LAMMPS 22 Jul 2025 was used with Stillinger-Weber to calculate the mean nearest-neighbour distance and density of the 15 crystals that contain tellurium tabulated below. Mean atomic masses are included for reference and are derived from the formulae, not from the calculations.

```
crystal	structure	mean nearest-neighbour distance (Å)	density (g/cm³)	mean atomic mass (u)
Zn4Cd2TeSe2S3	Cm	2.4440	5.05	72
Zn4Te2SeS	Pm	2.4612	5.22	78
Zn2CdTeSe2	P3m1	2.5289	5.58	88
Cd4TeSeS2	R3m	2.5745	5.41	90
Cd4TeSeS2	Pmm2	2.5871	5.41	90
ZnCd3Te2Se2	Cm	2.6080	5.78	102
Cd2HgTeS2	P3m1	2.5701	6.22	103
Cd8Te4Se3S	P3m1	2.6407	5.74	105
Cd3Te2Se	P31m	2.6988	5.85	112
Cd3HgTe2SeS	Cm	2.6294	6.27	113
Cd5HgTe3Se3	Cm	2.6689	6.21	115
Zn2CdHgTe4	Cm	2.6790	6.40	119
Zn3CdHg2Te6	Cm	2.6892	6.59	123
CdHgTeSe	P222_1	2.6808	7.01	130
CdHg4Te5	Imm2	2.7979	7.64	155
```

Sorting the table by mean atomic mass shows that the mean nearest-neighbour distance is mostly larger where the mean atomic mass is higher, though not in every case. The trend does not hold for Zn2CdHgTe4 and Cd3Te2Se. Although Zn2CdHgTe4 has the higher mean atomic mass of the two (119 u versus 112 u), its mean nearest-neighbour distance of 2.6790 Å is smaller than that of Cd3Te2Se (2.6988 Å). At 2.7979 Å, the mean nearest-neighbour distance of CdHg4Te5 is the largest in the table, whereas that of Zn4Cd2TeSe2S3, at 2.4440 Å, is the smallest.